## Single layers compared by maximum atomic spin moment and band gap

The table lists maximum atomic spin moment and band gap for 13 single layers, all calculated at the rev-vdW-DF2 level with VASP 6.6.1. Structures used here were first relaxed at the PBEsol level.

```
crystal    max. spin moment of an atom (μB)  band gap (eV)
Cr2SBr2O                                3.0          0.320
Cr4S3Br4O                               3.0          0.349
CrSBr                                   2.9          0.463
Cr4SBr4O3                               2.9          0.460
CrBrO                                   2.9          0.512
CrPS4                                   2.8          0.634
CrSbS4                                  2.5          0.000
CrBiS4                                  2.2          0.000
CrAsS4                                  2.1          0.000
FeTe                                    1.8          0.000
Hf2VS6                                  1.0          0.000
VSe2                                    0.3          0.000
NiTe                                    0.2          0.000
```

The maximum atomic spin moment mostly follows the band gap: the larger the one, the larger the other, with some exceptions. Compare CrPS4 with Cr2SBr2O. The band gap of CrPS4 is 0.634 eV, that of Cr2SBr2O 0.320 eV, and yet the maximum atomic spin moment of CrPS4 (2.8 μB) is smaller than that of Cr2SBr2O (3.0 μB). Compare CrBrO with Cr4S3Br4O as well. The band gap of CrBrO is larger (0.512 eV vs 0.349 eV), while the maximum atomic spin moment of CrBrO is smaller (2.9 μB vs 3.0 μB). Averaged over the 9 crystals that contain chromium, the maximum atomic spin moment is 2.7 μB, against 0.8 μB for the rest.